## Crystals of space group P3m1 that contain nitrogen with their computed formation energy, density and volume per atom

For 11 crystals of space group P3m1 that contain nitrogen, the table gives the formation energy, density and volume per atom. These are calculated values, obtained with PBE+D3(BJ) in VASP. The mean atomic mass column is derived from the formula and is not a computed property.

```
crystal,mean atomic mass (u),formation energy (eV/atom),density (g/cm³),volume per atom (Å³)
ZnCdNCl,57,-0.11,4.73,19.941
In2As3P4N3,52,0.44,3.11,27.642
AlP2N3,22,-0.15,3.36,10.775
InB3As2N6,32,0.20,4.33,12.194
GaInAsN,68,-0.01,5.93,19.144
Ga2B2PN3,29,-0.13,4.18,11.630
InB5N6,21,-0.58,3.28,10.655
Ga3B3PN5,29,-0.41,4.90,9.667
Ga2B4AsN5,27,-0.48,4.20,10.785
Al2B4PN5,17,-0.40,2.94,9.314
B8P3N5,16,-0.38,2.51,10.296
```

The density spans a range from 2.51 g/cm³ for B8P3N5 up to 5.93 g/cm³ for GaInAsN, which mark the lowest and highest values in the set. As a rough rule in this set, the higher the density, the higher the mean atomic mass, with some pairs breaking the pattern. A case that breaks the pattern is Ga2B4AsN5. Its density of 4.20 g/cm³ is higher than the 3.11 g/cm³ of In2As3P4N3, and yet its mean atomic mass, at 27 u, is lower than the 52 u of In2As3P4N3. The volume per atom of In2As3P4N3 is 27.642 Å³, that of Ga2B4AsN5 only 10.785 Å³. This is why In2As3P4N3 ends up less dense although its atoms are heavier, since density is mass per atom over volume per atom. If you separate out the 4 crystals that contain gallium, their mean density comes to 4.80 g/cm³. The remaining crystals have a mean of 3.47 g/cm³.